Each row is one of 12 point defects in crystals that contain zirconium. The columns give the distance to the site's neighbours and change in volume per atom. These are calculated values, obtained with PET-OMat-S in UPET 0.3.1.

<table>
<tr><th>crystal</th><th>crystal structure</th><th>defect</th><th>mean distance to neighbours (Å)</th><th>change in volume (%)</th></tr>
<tr><td>ZrHfSi2O8</td><td>I-4m2</td><td>In-doped, cell of 36 atoms</td><td>1.975</td><td>4.54</td></tr>
<tr><td>ZrTiN2</td><td>Cmmm</td><td>25% Sn</td><td>2.225</td><td>3.96</td></tr>
<tr><td>Ba2ZrNbO6</td><td>Fm-3m</td><td>Sb-doped, cell of 40 atoms</td><td>2.210</td><td>2.46</td></tr>
<tr><td>ZrNi5</td><td>F-43m</td><td>Au-doped, cell of 24 atoms</td><td>2.848</td><td>1.65</td></tr>
<tr><td>Zr3HfO8</td><td>P-4m2</td><td>In-doped, cell of 48 atoms</td><td>2.138</td><td>1.33</td></tr>
<tr><td>ZrHf4Ti2IrSi8</td><td>Pm</td><td>12.5% Na</td><td>2.753</td><td>0.56</td></tr>
<tr><td>Zr2Si</td><td>I4/mcm</td><td>Zn-doped, cell of 24 atoms</td><td>2.819</td><td>0.47</td></tr>
<tr><td>ZrHfC2</td><td>P4/mmm</td><td>6.25% O</td><td>2.386</td><td>-0.30</td></tr>
<tr><td>ZrHfO4</td><td>P-4m2</td><td>12.5% Ta, +1.2% biaxial strain in the (001) plane</td><td>1.939</td><td>-0.55</td></tr>
<tr><td>ZrOs2</td><td>P6_3/mmc</td><td>W-doped, cell of 36 atoms</td><td>3.067</td><td>-0.66</td></tr>
<tr><td>ZrAl3</td><td>I4/mmm</td><td>16.7% Zn</td><td>2.916</td><td>-0.67</td></tr>
<tr><td>ZrTiInC</td><td>P-6m2</td><td>25% V</td><td>2.105</td><td>-1.38</td></tr>
</table>

Among these crystals, the change in volume per atom of In-doped ZrHfSi2O8 is largest, at 4.54 %. The change in volume per atom of ZrTiInC with 25% V is smallest, at -1.38 %. The change in volume per atom does not follow the distance to the site's neighbours in any clear way in these data. In-doped ZrHfSi2O8 and ZrHfO4 with 12.5% Ta are close in distance to the site's neighbours, with 1.975 Å and 1.939 Å. Still, their values of change in volume per atom are far apart, 4.54 % and -0.55 %.